**Calculated minimum direct gap and refractive index for crystals of two elements**

What follows is a table of 9 crystals of two elements, each given with its minimum direct gap and refractive index. None of these figures was measured: they come from calculations with PBE+D3(BJ), carried out in VASP. Before these calculations, the structures were relaxed with a different method, PBEsol.

| crystal | minimum direct gap (eV) | long-wavelength refractive index |
|---|---|---|
| SiC (P3m1) | 2.91 | 2.653 |
| Si3N4 (Fd-3m) | 3.44 | 2.289 |
| CsI (rock salt) | 4.04 | 1.687 |
| Si3N4 (I-43d) | 4.26 | 2.160 |
| Si3N4 (P6_3/m) | 4.51 | 2.061 |
| SiC (zinc blende) | 4.54 | 2.638 |
| CaF2 (Pmc2_1) | 6.82 | 1.508 |
| CaF2 (fluorite) | 7.68 | 1.512 |
| AlF3 (R-3c) | 7.82 | 1.398 |

Broadly speaking, minimum direct gap and refractive index move in opposite directions in this table. One departure from the rule concerns SiC (zinc blende) and CsI. Although SiC (zinc blende) has the larger minimum direct gap (4.54 eV, compared with 4.04 eV), its refractive index of 2.638 is higher than the 1.687 of CsI. Averaged over the 5 crystals that contain silicon, the refractive index is 2.360. For the remainder, the average is 1.526. The spread in refractive index is bounded by AlF3, at 1.398, and SiC (P3m1), at 2.653. Similar minimum direct gaps of 4.51 eV and 4.54 eV conceal a clear difference in refractive index between Si3N4 (P6_3/m) and SiC (zinc blende): 2.061 compared with 2.638.